Crystals that contain tungsten: density and volume per atom

Listed here are 13 crystals that contain tungsten together with their density and volume per atom. The values were computed with PBE in the unnamed code. Unlike the other columns, the mean atomic mass was not calculated but derived from the formula.

| crystal | density (g/cm³) | volume per atom (Å³) | mean atomic mass (u) |
|---|---|---|---|
| W7Si (P4/mmm) | 17.4 | 15.68 | 164 |
| WSi (rock salt) | 11.1 | 15.88 | 106 |
| WMo3 (I4/mmm) | 12.1 | 16.21 | 118 |
| Ta4W (R-3m) | 17.0 | 17.78 | 182 |
| WC (wurtzite) | 12.8 | 12.68 | 98 |
| WSe4 (Pm-3m) | 7.0 | 23.59 | 100 |
| MgW (WC type) | 10.0 | 17.29 | 104 |
| TiW2N3 (P-6m2) | 12.5 | 10.13 | 76 |
| W3I (Cu3Au type) | 15.7 | 17.89 | 170 |
| WC3 (Cu3Au type) | 10.6 | 8.58 | 55 |
| CoW2 (cubic Laves) | 14.6 | 16.18 | 142 |
| WSi2 (cubic Laves) | 10.0 | 13.27 | 80 |
| WS3 (P4/mmm) | 8.0 | 14.61 | 70 |

A larger volume per atom mostly goes together with a higher mean atomic mass in this table. WSe4 and W7Si do not follow the tendency. The volume per atom is 23.59 Å³ for WSe4 and 15.68 Å³ for W7Si, so larger for WSe4, while the mean atomic mass of WSe4 (100 u) is lower than that of W7Si (164 u). Of all entries, WSe4 has the largest volume per atom (23.59 Å³) and WC3 the smallest (8.58 Å³). Although W7Si and WSi are close in volume per atom, at 15.68 Å³ and 15.88 Å³, their mean atomic mass is 164 u and 106 u respectively.

PBE usually gives volumes slightly larger than measured, and so densities slightly too low.